## Crystals of two elements and their volume per atom and Debye temperature

The table lists the volume per atom and Debye temperature of 16 crystals of two elements. All values were calculated with MACE-MPA-0 in MACE.

| crystal | structure | volume per atom (Å³) | elastic Debye temperature (K) |
|---|---|---|---|
| CsHg2 | cubic Laves | 38.832 | 60.2 |
| Ca3Au8 | Im-3m | 23.318 | 112.5 |
| GePb | zinc blende | 32.149 | 128.9 |
| LiI | rock salt | 27.698 | 189.8 |
| AlPt3 | Cu3Au type | 15.094 | 306.2 |
| Ru3Sb | Pmmn | 14.957 | 328.2 |
| CoW7 | Cmmm | 15.539 | 335.0 |
| CuIr | P3m1 | 13.468 | 344.2 |
| NbIr | P4/mmm | 16.218 | 351.4 |
| VCu3 | Pmmn | 12.599 | 365.0 |
| TaMo2 | I4/mmm | 16.371 | 394.8 |
| MnFe2 | I4/mmm | 10.950 | 419.7 |
| Fe2Ni3 | R-3m | 11.336 | 445.3 |
| Cr3Mo | Fm-3m | 12.957 | 525.6 |
| Fe3Co | Fm-3m | 11.771 | 534.8 |
| TiO2 | P4_2/mnm | 10.679 | 753.4 |

Of all crystals here, CsHg2 has the largest volume per atom, with 38.832 Å³. At the other end is TiO2, with 10.679 Å³. In most cases, a larger volume per atom comes with a lower Debye temperature. TaMo2 and Ru3Sb go against this trend. TaMo2 has the larger volume per atom of the two, 16.371 Å³ against 14.957 Å³. Yet its Debye temperature is higher: 394.8 K against 328.2 K. The mean volume per atom is 11.352 Å³ for the 3 crystals that contain iron. It is 19.221 Å³ for the remaining ones.